Every value in the table below is a calculated one: UPET 0.3.1 was used with PET-OMat-S to obtain the elastic constant C11 and mean nearest-neighbour distance of 13 crystals of space group I4/mmm.

| crystal | C11 (GPa) | mean nearest-neighbour distance (Å) |
|---|---|---|
| Y2GaN3 | 274.6 | 2.1956 |
| Cs5Cd2As3 | 23.5 | 3.4199 |
| HfTi6N7 | 467.3 | 2.1059 |
| Co4Pd | 302.2 | 2.4743 |
| K5Cd2As3 | 33.3 | 3.2162 |
| Mg8SiGe2Sn | 94.4 | 2.7879 |
| FePd4Pt3 | 265.7 | 2.7716 |
| Pt8Si3Ge | 351.3 | 2.4921 |
| Ti4CN3 | 534.9 | 2.1197 |
| Ba2HfSe2S2 | 112.4 | 2.7724 |
| Hf2Nb2CrN5 | 386.0 | 2.1506 |
| Co4RuSi10 | 244.8 | 2.3306 |
| FeNi2 | 315.9 | 2.4954 |

The mean nearest-neighbour distance is largest for Cs5Cd2As3 (3.4199 Å) and smallest for HfTi6N7 (2.1059 Å). If you sort the table by mean nearest-neighbour distance, you will find that a larger mean nearest-neighbour distance generally means a lower elastic constant C11. Pt8Si3Ge and Y2GaN3 are an example that does not fit. Although the mean nearest-neighbour distance of Pt8Si3Ge is larger (2.4921 Å, versus 2.1956 Å for Y2GaN3), its elastic constant C11 is higher (351.3 GPa, versus 274.6 GPa).